Below are density, band gap and mean nearest-neighbour distance for 10 crystals that contain scandium. Every value comes from LDA calculations done in CP2K. Volumes from LDA tend to be slightly smaller than measured ones, which makes the densities slightly too high.

| crystal | structure | density (g/cm³) | band gap (eV) | mean nearest-neighbour distance (Å) |
|---|---|---|---|---|
| YSc4N5 | I4/m | 4.879 | 0.000 | 2.1942 |
| Sc2GeTe4 | R-3m | 5.582 | 0.000 | 2.7769 |
| Sc3NO3 | R-3m | 3.905 | 1.744 | 2.0424 |
| ScAl2Ga2N5 | C2/m | 5.590 | 2.026 | 2.0322 |
| ScCd | CsCl type | 6.399 | 0.000 | 2.9823 |
| ScAl3N4 | Amm2 | 3.292 | 3.117 | 1.8820 |
| Sc3AlN4 | Pm-3m | 4.386 | 0.191 | 2.1766 |
| ScSbTe3 | R3m | 6.181 | 0.222 | 2.8984 |
| YSc3Ga3N7 | R3m | 5.932 | 0.575 | 2.1795 |
| YSc2InN4 | C2/m | 6.040 | 0.824 | 2.2521 |

Among the 3 crystals that contain aluminium, the mean band gap comes to 1.778 eV, while the others have a mean of 0.481 eV. There is a general tendency for a larger mean nearest-neighbour distance to come with a smaller band gap. An exception is ScSbTe3 against YSc4N5. Its mean nearest-neighbour distance is larger (2.8984 Å against 2.1942 Å), yet its band gap is larger (0.222 eV against 0.000 eV).